### Calculated Fermi velocity and maximum atomic spin moment of crystals of the NiAs type

Table 1 lists the Fermi velocity and maximum atomic spin moment of 6 crystals of the NiAs type, calculated at the LDA level with GPAW 26.7.0. Prior to these calculations, all structures were relaxed with PBE. The column of mean atomic masses follows from the composition alone and required no calculation.

```
crystal	mean Fermi velocity (×10⁵ m/s)	mean atomic mass (u)	max. spin moment of an atom (μB)
CrTe	3.6	89.80	3.277
MnSb	2.9	88.35	2.844
FeSe	2.8	67.41	2.070
VSe	2.0	64.96	1.748
FeGe	2.4	64.24	1.521
MnS	2.6	43.50	3.632
```

Crystals with a higher mean atomic mass tend to have a higher Fermi velocity as well. For VSe and MnS, the trend does not hold: the mean atomic mass is 64.96 u for VSe and 43.50 u for MnS, whereas the Fermi velocity is 2.0 ×10⁵ m/s and 2.6 ×10⁵ m/s, respectively, so the Fermi velocity of VSe is lower. At 3.6 ×10⁵ m/s, the Fermi velocity of CrTe is the highest in the table. That of VSe, 2.0 ×10⁵ m/s, is the lowest.